Crystals of space group P-4m2 that contain sulfur compared by elastic constant C33 and lattice parameter a

The following table gives calculated elastic constant C33 and lattice parameter a for 18 crystals of space group P-4m2 that contain sulfur. The calculations used PET-OMAD-S and were carried out in UPET. Do not count the mean atomic mass among the computed results. It is fixed by the formula.

```
crystal,C33 (GPa),mean atomic mass (u),a (Å)
Zn2SeS,93,60.45,3.89
Hg2SeS,63,128.05,4.24
CsKMgS2,57,52.09,4.64
ZnCd3S4,81,66.36,4.02
In3CuSb2S2,60,89.46,4.35
CuInS2,90,60.62,3.91
Cd4Se3S,65,89.83,4.26
Mg3HgS4,65,50.22,4.05
Cd2TeS,61,96.12,4.35
Pt2PbTeS2,93,131.51,3.54
MgHgS2,63,72.25,4.11
Li2CuS2,57,28.31,3.77
BeHgS2,114,68.43,3.68
CdZnS2,90,60.48,3.93
Cd2SeS,66,83.96,4.21
ZnBeS2,128,34.63,3.59
Cd3HgS4,71,83.26,4.13
Zn4Se3S,90,66.31,3.94
```

Take Zn2SeS 93 GPa, Cd2SeS 66 GPa, Hg2SeS 63 GPa. Here one element steps down its group each time, and the elastic constant C33 goes down every time. Sorting by elastic constant C33 and by lattice parameter a gives broadly opposite orders, since crystals with a higher elastic constant C33 tend to have a smaller lattice parameter a. Cd3HgS4 and Li2CuS2 go against this tendency. The elastic constant C33 of Cd3HgS4 (71 GPa) is higher than that of Li2CuS2 (57 GPa), yet its lattice parameter a (4.13 Å) is larger than the lattice parameter a of Li2CuS2 (3.77 Å).